# Crystals of space group Cm and their longitudinal speed of sound and volume per atom

The table lists 9 crystals of space group Cm. For each crystal it gives the longitudinal speed of sound and volume per atom. All values were calculated with GFN1-xTB in tblite.

| crystal | longitudinal speed of sound (km/s) | volume per atom (Å³) |
|---|---|---|
| Si3PbC4 | 7.5 | 12.54 |
| Al2AsP | 6.0 | 21.46 |
| Al5InAs2P4 | 5.7 | 22.22 |
| Al3Ga2InAs5P | 4.7 | 22.82 |
| Al3GaIn2P6 | 5.8 | 23.00 |
| Ga2AsP | 4.9 | 23.18 |
| AlGaIn3P5 | 5.2 | 24.25 |
| SiGe8Sn | 4.8 | 24.72 |
| In2AsP | 4.1 | 27.25 |

Of all crystals here, Si3PbC4 has the highest longitudinal speed of sound. Its value is 7.5 km/s. The lowest longitudinal speed of sound is that of In2AsP, at 4.1 km/s. Crystals with a larger volume per atom mostly have a lower longitudinal speed of sound. This is a tendency, not a strict rule. AlGaIn3P5 and Al3Ga2InAs5P go against this tendency. AlGaIn3P5 has the larger volume per atom, 24.25 Å³ against 22.82 Å³. Yet its longitudinal speed of sound is higher, 5.2 km/s against 4.7 km/s. In the series Al2AsP 6.0 km/s, Ga2AsP 4.9 km/s, In2AsP 4.1 km/s, one element moves down its group. The longitudinal speed of sound decreases every time.